Table of minimum direct gap and effective electron mass for crystals that contain arsenic

Calculated minimum direct gap and effective electron mass for 9 crystals that contain arsenic. Method: GLLB-SC. Code: GPAW. Structures were relaxed beforehand with a different method, PBE+D3(BJ). The mean atomic mass column comes from the formula, not from the calculations.

```
crystal     structure  minimum direct gap (eV)  electron mass (mₑ)  mean atomic mass (u)
As2Te2S           R3m                    0.459                 0.1                    87
As2Te2ICl        P3m1                    1.282                 0.2                    95
As4P3Br3           Cm                    0.865                 0.3                    63
AuAsP2Se7          C2                    1.367                 0.4                    81
GePbAsP           R3m                    0.915                 0.3                    96
SiGeAs2Cl2         C2                    1.977                 0.9                    54
As4Se3S3           Cm                    1.453                 0.3                    63
HfAsI            P3m1                    2.558                 0.5                   127
As2S3             P-1                    2.906                 0.6                    49
```

For minimum direct gap, As2S3 is at the top with 2.906 eV and As2Te2S at the bottom with 0.459 eV. Crystals with a larger effective electron mass mostly have a larger minimum direct gap too. Not without exceptions. As4P3Br3 is an exception with respect to As2Te2ICl. Its effective electron mass is larger (0.3 mₑ against 0.2 mₑ), but its minimum direct gap is smaller (0.865 eV against 1.282 eV). 3 crystals contain phosphorus. Their mean minimum direct gap is 1.049 eV. The others average 1.772 eV.